## Crystals that contain fluorine and their formation energy and effective electron mass

Here you find calculated formation energy and effective electron mass for 10 crystals that contain fluorine. The method is LAK, and the program is VASP.

```
crystal   structure  formation energy (eV/atom)  electron mass (mₑ)
KSrGeO3F      P-6m2                     -2.3921               0.523
CsKSiF6       F-43m                     -3.4089               0.535
ThCs2F6       P-62m                     -4.0002               1.222
LuYF6          P2/m                     -4.5355               0.543
BaZnPF       P4/nmm                     -2.1500               0.267
KBaGeO3F      P-6m2                     -2.3797               0.542
LaLuF6         P2/m                     -4.4985               0.593
Ca2NF         P-3m1                     -2.1273               0.368
KHF2         I4/mcm                     -2.4761               0.559
BaZnAsF      P4/nmm                     -2.1330               0.234
```

ThCs2F6 has the largest effective electron mass in the table, with 1.222 mₑ. BaZnAsF has the smallest effective electron mass, with 0.234 mₑ. Crystals with a larger effective electron mass tend to have a lower formation energy. Compare ThCs2F6 (effective electron mass 1.222 mₑ, formation energy -4.0002 eV/atom) with LuYF6 (effective electron mass 0.543 mₑ, formation energy -4.5355 eV/atom). ThCs2F6 has the larger effective electron mass, yet the higher formation energy.